This table covers 6 point defects in crystals that contain sulfur. Their pair interaction energy and gap between filled and empty levels come from rVV10 calculations run in the unnamed code.

<table>
<tr><th>crystal</th><th>crystal structure</th><th>defect</th><th>pair interaction energy, negative for attraction (eV)</th><th>gap between filled and empty levels (eV)</th></tr>
<tr><td>WS2</td><td>P6_3/mmc</td><td>middle pair of Si dopants, cell of 24 atoms</td><td>−0.5</td><td>0.00</td></tr>
<tr><td>Al3Ga5Se4S4</td><td>P3m1</td><td>far pair of P dopants, cell of 48 atoms</td><td>−0.1</td><td>0.00</td></tr>
<tr><td>Ga3Se2S</td><td>P3m1</td><td>close pair of Te dopants, cell of 36 atoms</td><td>0.1</td><td>0.27</td></tr>
<tr><td>S</td><td>P3_2</td><td>close pair of Co dopants, cell of 27 atoms</td><td>−1.1</td><td>0.40</td></tr>
<tr><td>BiS2</td><td>C2/m</td><td>far pair of I dopants, cell of 36 atoms</td><td>−0.5</td><td>0.66</td></tr>
<tr><td>HfS2</td><td>CdI2 type</td><td>middle pair of Se dopants, cell of 27 atoms</td><td>0.0</td><td>0.94</td></tr>
</table>

The pair interaction energy ranges from −1.1 eV for S (close pair of Co dopants) to 0.1 eV for Ga3Se2S (close pair of Te dopants). The pair interaction energy and the gap between filled and empty levels vary here without an evident connection.